The table lists the elastic constant C12, elastic constant C11 and Debye temperature of 9 crystals of four elements, calculated with PBEsol in the unnamed code.

\begin{tabular}{lrrr}
\hline
crystal & C12 (GPa) & C11 (GPa) & elastic Debye temperature (K) \\
\hline
Nb3VCN3 (P3m1) & 219.0 & 560.4 & 767.7 \\
ZrHfV2N4 (P4/mmm) & 220.2 & 473.1 & 654.1 \\
ThLaRu6B4 (P6/mmm) & 178.2 & 400.9 & 441.2 \\
Mg2SiSnO6 (R3) & 135.8 & 349.4 & 682.3 \\
Zr2TaWN2 (P4mm) & 236.6 & 319.1 & 338.2 \\
AuPdSnSb (P3m1) & 96.9 & 136.8 & 202.6 \\
Ca6BiSbN2 (Fm-3m) & 25.9 & 130.1 & 398.2 \\
GaTlCu2S4 (I-42m) & 64.4 & 99.1 & 279.6 \\
AlAgHg2Se4 (I-42m) & 50.0 & 70.4 & 174.7 \\
\hline
\end{tabular}

Elastic constant C11 and Debye temperature mostly change together, with higher elastic constants C11 going along with higher Debye temperatures. The trend does not always hold. ZrHfV2N4 has a higher elastic constant C11 than Mg2SiSnO6 (473.1 GPa against 349.4 GPa), yet its Debye temperature is lower: 654.1 K compared with 682.3 K. Nb3VCN3 has the highest Debye temperature in the table (767.7 K), and AlAgHg2Se4 has the lowest Debye temperature (174.7 K).